### Calculated maximum atomic spin moment and maximum gap near the Fermi level of point defects in crystals that contain gallium

In this experiment the maximum atomic spin moment and maximum gap near the Fermi level of 8 point defects in crystals that contain gallium were computed with PBEsol+D3(BJ), and GPAW 26.7.0 was used for all runs. The table collects the results. Lattice and atomic positions were taken from an earlier relaxation carried out with r2SCAN.

```
crystal     crystal structure                      defect  max. spin moment of an atom (μB)  max. gap near the Fermi level (eV)
Ga2Ag2Te3S                 C2  Sb-doped, cell of 32 atoms                             0.166                                0.21
Ga2TeS2                I4_1md  As-doped, cell of 30 atoms                             0.296                                1.28
GaP                  wurtzite  Se-doped, cell of 48 atoms                             0.125                                0.59
Ga3InO6                    Cm   P-doped, cell of 30 atoms                             0.283                                0.59
Al3GaO6                    R3                    8.33% Sn                             0.250                                3.27
GaN                  wurtzite  Te-doped, cell of 36 atoms                             0.190                                0.89
ZnAlGaS4                  I-4  Bi-doped, cell of 35 atoms                             0.211                                1.75
AlGa2InO6                  R3  Cd-doped, cell of 40 atoms                             0.099                                2.04
```

Sorting by maximum atomic spin moment does not put the maximum gap near the Fermi level values into any recognisable order.